### Maximum shift of a host atom and outward shift of the neighbours across a set of tungsten vacancies

Using UPET with PET-MAD-S 1.6, the maximum shift of a host atom and outward shift of the neighbours were calculated for 13 tungsten vacancies, and the results are collected in the table below.

| crystal | crystal structure | defect | max. shift of a host atom (Å) | mean outward shift of neighbours (Å) |
|---|---|---|---|---|
| Nb3W2C2N3 | P3m1 | W vacancy (site 1 of 2), cell of 39 atoms | 0.165 | 0.11 |
| ZrWC | P3m1 | W vacancy, cell of 26 atoms | 0.103 | 0.08 |
| VW2N3 | Amm2 | W vacancy (site 1 of 2), cell of 29 atoms | 0.095 | 0.08 |
| WMoC2 | Pmm2 | W vacancy, cell of 31 atoms | 0.095 | 0.07 |
| WC | WC type | W vacancy, +0.5% biaxial strain in the (0001) plane, cell of 35 atoms | 0.100 | 0.05 |
| W2MoSeS5 | – | W vacancy (next to 5 S and 1 Se), sheet, cell of 26 atoms | 0.074 | 0.01 |
| Al5W | P6_322 | W vacancy, cell of 35 atoms | 0.059 | 0.00 |
| W | bcc | W vacancy, cell of 31 atoms | 0.023 | -0.02 |
| WN | NiAs type | W vacancy, cell of 35 atoms | 0.175 | -0.02 |
| W6Mo | C2/m | W vacancy (next to 1 Mo and 7 W), cell of 27 atoms | 0.034 | -0.02 |
| CuW | P4/mmm | W vacancy, cell of 31 atoms | 0.113 | -0.03 |
| W3Si5Ge | Cm | W vacancy (next to 10 Si), cell of 26 atoms | 0.067 | -0.05 |
| TiW | Cmmm | W vacancy, cell of 31 atoms | 0.149 | -0.06 |

The W vacancy in WN has the largest maximum shift of a host atom in the table (0.175 Å), while the smallest maximum shift of a host atom belongs to the W vacancy in W (0.023 Å). The outward shift of the neighbours and the maximum shift of a host atom do not seem to be related in any clear way for these crystals. A mean maximum shift of a host atom of 0.145 Å is found for the 3 crystals that contain nitrogen, while the other crystals have a mean of 0.082 Å.